# Crystals of space group Amm2: effective electron mass and effective hole mass

Listed: effective electron mass and effective hole mass of 9 crystals of space group Amm2, computed with LDA in SIESTA 5.4.2. The mean atomic mass is given by the chemical formula alone and was not calculated.

```
crystal       electron mass (mₑ)  mean atomic mass (u)  hole mass (mₑ)
Zn4Te3Se                     0.1                  90.4            0.19
Zn2Cd2TeSeS2                 0.1                  78.3            0.22
Zn4Te2SeS                    0.1                  78.5            0.22
Zn3CdO4                      0.1                  46.6            0.29
MgZn2CdO4                    0.2                  41.4            0.53
SrCaTi2O6                    0.6                  31.9            1.17
Mg3CdO4                      0.3                  31.2            1.18
Mg7PbTe2Se6                  0.7                  69.1            1.81
NaLiMg2F6                    0.6                  19.3            2.20
```

Of all entries, NaLiMg2F6 has the largest effective hole mass (2.20 mₑ) and Zn4Te3Se the smallest (0.19 mₑ). A tendency is seen: as the effective electron mass rises, the effective hole mass mostly rises with it. The trend is not followed by SrCaTi2O6 and Mg3CdO4. The effective electron mass of SrCaTi2O6 is larger (0.6 mₑ, against 0.3 mₑ for Mg3CdO4), while the effective hole mass of SrCaTi2O6, at 1.17 mₑ, is smaller than the 1.18 mₑ of Mg3CdO4.